Listed below are 9 crystals that contain titanium. Their volume per atom and bulk modulus were calculated in the unnamed plane-wave code with LDA.

| crystal | structure | volume per atom (Å³) | bulk modulus (GPa) |
|---|---|---|---|
| TiO2 | Fd-3m | 23.58 | 101.21 |
| Ti2Pt2SiGe | P-4m2 | 16.57 | 182.91 |
| TiTaAl2 | C2/m | 15.59 | 149.39 |
| TiTaSi2 | Cmmm | 14.56 | 170.12 |
| BaSrTiSnO6 | Pmm2 | 12.62 | 164.37 |
| BaCaTiRuO6 | Pmmm | 11.55 | 208.59 |
| Hf3TiN4 | Pm-3m | 10.72 | 302.28 |
| TiWO4 | Cmmm | 10.47 | 275.46 |
| Ti3InN4 | Pm-3m | 9.94 | 277.10 |

Where volume per atom is larger, bulk modulus is mostly lower. For Ti2Pt2SiGe the volume per atom is larger than for BaSrTiSnO6 (16.57 Å³, 12.62 Å³), but the bulk modulus is higher (182.91 GPa, 164.37 GPa). The largest volume per atom belongs to TiO2 at 23.58 Å³, the smallest volume per atom to Ti3InN4 at 9.94 Å³.